Calculated maximum atomic spin moment, mean nearest-neighbour distance and density of states near the Fermi level of films that contain manganese

Listed in this table are 6 films that contain manganese, together with their maximum atomic spin moment, mean nearest-neighbour distance and density of states near the Fermi level. All values were calculated with PBEsol using the unnamed plane-wave code.

| crystal | crystal structure | film | max. spin moment of an atom (μB) | mean nearest-neighbour distance (Å) | DOS within 0.2 eV of the Fermi level (states/eV per atom) |
|---|---|---|---|---|---|
| Mn5Fe3Os2B10(100) | – | 7 Å, Os at the surface | 2.549 | 1.950 | 0.45 |
| Mn2NiPd(110) | – | 8 Å, Mn at the surface | 3.757 | 2.478 | 0.57 |
| ScMnNi2P2(010) | Pmc2_1 | 20.6 Å | 2.919 | 2.320 | 0.65 |
| MnNiSb2(11-20) | – | 8 Å, Ni at the surface | 2.517 | 2.533 | 0.77 |
| BaMn2P2(101) | I4/mmm | 7.2 Å | 2.551 | 2.415 | 0.79 |
| Y2Mn2AlSb(010) | Amm2 | 7.9 Å | 3.249 | 2.624 | 0.85 |

The density of states near the Fermi level ranges from 0.45 states/eV per atom for Mn5Fe3Os2B10(100) to 0.85 states/eV per atom for Y2Mn2AlSb(010). The density of states near the Fermi level generally increases with the mean nearest-neighbour distance. Where the mean nearest-neighbour distance is larger, the density of states near the Fermi level is for the most part higher too. An exception is found in Mn2NiPd(110) and ScMnNi2P2(010). The mean nearest-neighbour distance of Mn2NiPd(110) is larger (2.478 Å against 2.320 Å), but its density of states near the Fermi level, at 0.57 states/eV per atom, is lower than that of ScMnNi2P2(010), at 0.65 states/eV per atom.